Values of band gap and electron affinity for 8 films with (100) faces. They were calculated in SIESTA 5.4.2 with PBEsol. Relaxation of the structures was done earlier, with HSE06.

| crystal | crystal structure | film | band gap (eV) | electron affinity (eV) |
|---|---|---|---|---|
| CdAg2SiTe4(100) | I-42m | 9.4 Å | 0.5 | 4.570 |
| Zn3Hg2Se5(100) | Imm2 | 4.1 Å | 2.1 | 3.627 |
| GaAg2BS4(100) | I-4 | 5.5 Å | 1.7 | 3.579 |
| Sr2MgSb2(100) | Cmc2_1 | 9.5 Å | 0.7 | 2.607 |
| LaZnPO(100) | P4/nmm | 12.0 Å | 1.2 | 2.583 |
| Ag2SiSe3(100) | Cmc2_1 | 12.0 Å | 1.2 | 4.084 |
| BaY2NiO5(100) | Immm | 7.5 Å | 0.5 | 2.703 |
| InAg2BS4(100) | I-4 | 11.1 Å | 1.3 | 3.625 |

Electron affinity says little about band gap in this set. No clear pattern shows. The largest electron affinity is that of CdAg2SiTe4(100), at 4.570 eV. The smallest electron affinity is that of LaZnPO(100), at 2.583 eV.